Computed density of states near the Fermi level and work function across films that contain oxygen

For 14 films that contain oxygen, the density of states near the Fermi level and work function shown below come from calculations with PBE, run in CP2K 2026.2. Before these calculations, the crystal structures had been relaxed with LDA.

```
crystal,crystal structure,film,DOS within 0.2 eV of the Fermi level (states/eV per atom),work function (eV)
Ti2O3(0001),R-3c,11.5 Å,0.856,2.95
CoHgPd2O4(100),C2/m,5.9 Å,0.452,3.69
V2CO(11-20),R-3m,8.7 Å,0.632,3.91
Li3AlMo2O6(100),C2/m,9.0 Å,0.325,4.00
TiWO4(100),I-4m2,5.8 Å,0.345,4.17
CoPdO2(11-20),R-3m,4.2 Å,0.808,4.51
TaRuO4(100),Cmmm,9.6 Å,0.749,4.55
CoNi2O3(001),Immm,8.9 Å,0.862,4.72
Mo2P2O(0001),R-3m,18.6 Å,0.736,4.84
VRuO4(010),P2_1/c,7.1 Å,0.684,5.17
CuO(101),P4_2/mmc,10.0 Å,0.561,5.40
Cd3CuO4(110),–,"14 Å, Cu at the surface",0.304,5.49
VO2(100),–,"11 Å, O at the surface",0.639,5.64
VWO4(010),Cmmm,6.7 Å,0.605,5.64
```

Take Ti2O3(0001) and CoNi2O3(001). Their densities of states near the Fermi level almost coincide at 0.856 states/eV per atom and 0.862 states/eV per atom, but their work functions, 2.95 eV and 4.72 eV, are clearly apart. Whatever connection there may be between density of states near the Fermi level and work function, it does not show up in these numbers.